### Calculated density of states near the Fermi level and work function of films that contain silicon

For 14 films that contain silicon I ran LDA calculations in GPAW. The table shows the resulting density of states near the Fermi level and work function. Before these calculations, the geometries had already been relaxed with PBEsol.

| crystal | crystal structure | film | DOS within 0.2 eV of the Fermi level (states/eV per atom) | work function (eV) |
|---|---|---|---|---|
| TiSi2(001) | Fddd | 8.5 Å | 0.7 | 3.9 |
| CaSi2(10-11) | R-3m | 16.1 Å | 0.4 | 4.1 |
| TiSi(100) | Cmmm | 9.0 Å | 0.8 | 4.1 |
| LiZrSiAs(100) | P4/nmm | 5.4 Å | 0.5 | 4.3 |
| ZrPtSi2(100) | Pmn2_1 | 8.1 Å | 0.4 | 4.4 |
| TiSiGe(110) | Fdd2 | 6.4 Å | 0.7 | 4.5 |
| WSi2(110) | I4/mmm | 11.4 Å | 0.5 | 4.6 |
| Ta2W5Si5Ge3(100) | – | 8 Å, Ta at the surface | 0.7 | 4.6 |
| Pd2SiGe(100) | P2_1 | 9.8 Å | 0.3 | 4.8 |
| TaSiAs(100) | P4/nmm | 7.0 Å | 0.6 | 4.8 |
| PdPtSiGe(010) | P2_1/m | 3.6 Å | 0.6 | 4.9 |
| WMoSi4(110) | Cmme | 7.8 Å | 0.4 | 5.0 |
| TiRu2SiGe2(001) | – | 12 Å, Si at the surface | 0.5 | 5.1 |
| BeCo2Si(110) | Heusler | 7.5 Å | 0.7 | 5.4 |

In this set, the density of states near the Fermi level and the work function don't seem to be connected in any obvious way. The work function ranges from 3.9 eV for TiSi2(001) up to 5.4 eV for BeCo2Si(110).